The table lists the surface energy and mean nearest-neighbour distance of 8 films with (111) faces, calculated with PET-MAD-S 1.6+D3(BJ) in UPET.

| crystal | crystal structure | film | surface energy (J/m²) | mean nearest-neighbour distance (Å) |
|---|---|---|---|---|
| Ag2O(111) | Pn-3m | 5.4 Å | 0.849 | 2.06 |
| CaCl2(111) | fluorite | 7.6 Å | 0.318 | 2.89 |
| Li2Te(111) | antifluorite | 11.2 Å | 0.391 | 2.75 |
| Cs2SnI6(111) | Fm-3m | 13.3 Å | 0.140 | 3.12 |
| Cs2SnBr6(111) | Fm-3m | 12.5 Å | 0.155 | 2.88 |
| Li2S(111) | antifluorite | 6.6 Å | 0.589 | 2.41 |
| SrF2(111) | fluorite | 10.0 Å | 0.547 | 2.48 |
| Mg2Ge(111) | antifluorite | 14.8 Å | 0.867 | 2.72 |

Cs2SnI6(111) shows the largest mean nearest-neighbour distance, 3.12 Å, while Ag2O(111) shows the smallest mean nearest-neighbour distance, 2.06 Å. The mean nearest-neighbour distance is mostly smaller where the surface energy is higher, though not in every case. The tendency does not hold for Mg2Ge(111) and Li2S(111). The surface energy of Mg2Ge(111) is higher, 0.867 J/m² against 0.589 J/m², but its mean nearest-neighbour distance, 2.72 Å, is larger than that of Li2S(111), 2.41 Å.